**Computed mean nearest-neighbour distance, elastic constant C11, elastic constant C12 and elastic constant C44 across crystals that contain sulfur**

The table below lists the mean nearest-neighbour distance, elastic constant C11, elastic constant C12 and elastic constant C44 of 9 crystals that contain sulfur, all calculated with PET-OMat-S+D3(BJ) in UPET.

```
crystal	mean nearest-neighbour distance (Å)	C11 (GPa)	C12 (GPa)	C44 (GPa)
Lu2HgS4 (spinel)	2.59	88.56	62	38.4
Na3SbS3 (R3c)	2.62	61.39	22	20.4
MgZn2CdSe2S2 (P3m1)	2.42	87.40	46	17.8
Na2S (antifluorite)	2.79	56.57	23	17.5
ZnCd3SeS3 (R3m)	2.44	90.10	46	16.5
Bi2S2O (P4/nmm)	2.51	135.92	82	14.6
InBiS3 (R3m)	2.67	85.43	48	13.3
In4Se3S (R3m)	2.63	63.28	19	6.5
CdHgTeS (P3m1)	2.64	59.33	43	0.4
```

Looking at mean nearest-neighbour distance and elastic constant C11 side by side, most crystals with a larger mean nearest-neighbour distance show a lower elastic constant C11. An example that goes the other way: the mean nearest-neighbour distance of Bi2S2O (2.51 Å) is larger than that of MgZn2CdSe2S2 (2.42 Å), and still Bi2S2O has a higher elastic constant C11, 135.92 GPa compared with 87.40 GPa.

InBiS3 likewise does not follow the tendency when set against Na3SbS3. With 2.67 Å, its mean nearest-neighbour distance is larger than the 2.62 Å of Na3SbS3, while its elastic constant C11 is higher, at 85.43 GPa compared with 61.39 GPa. If you sort by mean nearest-neighbour distance, Na2S comes out on top with 2.79 Å, while MgZn2CdSe2S2 sits at the bottom with 2.42 Å.